## Calculated change in volume per atom and substitution energy for copper-doped crystals that contain silicon

For 11 copper-doped crystals that contain silicon I give here the change in volume per atom and substitution energy. The values come from my own calculations with PBEsol, run in VASP.

```
crystal	crystal structure	defect	change in volume (%)	substitution energy (eV)
Co3IrSi3Ge	R3	Cu-doped, cell of 32 atoms	-0.6	1.4
CaNi2Si	P6_3/mmc	Cu-doped, cell of 32 atoms	0.4	0.4
PdPtSi	I-4m2	Cu-doped, cell of 24 atoms	-0.5	1.1
Pd2Si	antifluorite	Cu-doped, cell of 24 atoms	-0.4	1.2
Pt2Si	I4/mmm	Cu-doped, cell of 24 atoms	-0.4	1.2
Zr4Co7Si6	Im-3m	Cu-doped, cell of 34 atoms	1.3	1.4
LaRuSi	P4/nmm	Cu-doped, cell of 24 atoms	-1.0	1.0
GaNi6Si	P4/mmm	Cu-doped, cell of 32 atoms	0.3	0.1
CoSi	P2_13	Cu-doped, cell of 32 atoms	0.9	1.6
ZnCdSiGeO6	R3	Cu-doped, cell of 40 atoms	-1.8	1.8
CoNiSi4	Pmmn	Cu-doped, cell of 24 atoms	1.8	2.3
```

The substitution energy ranges from 0.1 eV for Cu-doped GaNi6Si to 2.3 eV for Cu-doped CoNiSi4. I find no clear connection between substitution energy and change in volume per atom among these crystals. Averaged over the 4 crystals that contain cobalt, the substitution energy comes to 1.7 eV, against 1.0 eV for the rest. Defect energies in this entry are for neutral defects whose atoms are exchanged with the pure elements.